### Computed Poisson's ratio and band gap for a set of crystals that contain bromine

In this example, 9 crystals that contain bromine are compared. Their Poisson's ratio and band gap were calculated with r2SCAN, using GPAW 26.7.0. Unlike the other values, the mean atomic mass is not a calculated result. It is taken from the formula.

| crystal | structure | Poisson's ratio | mean atomic mass (u) | band gap (eV) |
|---|---|---|---|---|
| AgBr | rock salt | 0.3970 | 93.89 | 1.25 |
| Mg4AsBr5 | P-62m | 0.3529 | 57.17 | 2.44 |
| Cs2IBr | Heusler | 0.2882 | 118.16 | 4.80 |
| CsBr | rock salt | 0.3066 | 106.41 | 4.90 |
| Cs2Li2Br3Cl | P4mm | 0.3159 | 69.36 | 4.92 |
| CsLiBr2 | P4/nmm | 0.3166 | 74.91 | 4.97 |
| LiBr | zinc blende | 0.3480 | 43.42 | 5.61 |
| Li2BrCl | P4/mmm | 0.2247 | 32.31 | 6.53 |
| Li4BrCl3 | Pm-3m | 0.2226 | 26.75 | 6.83 |

As a rule, crystals with a larger band gap are seen to have a lower Poisson's ratio, although there are exceptions. The trend does not hold everywhere. Compared with Cs2IBr, LiBr has a larger band gap (5.61 eV against 4.80 eV), but its Poisson's ratio is higher (0.3480 against 0.2882). For the 3 crystals that contain chlorine, the Poisson's ratio averages 0.2544. The remaining crystals average 0.3349.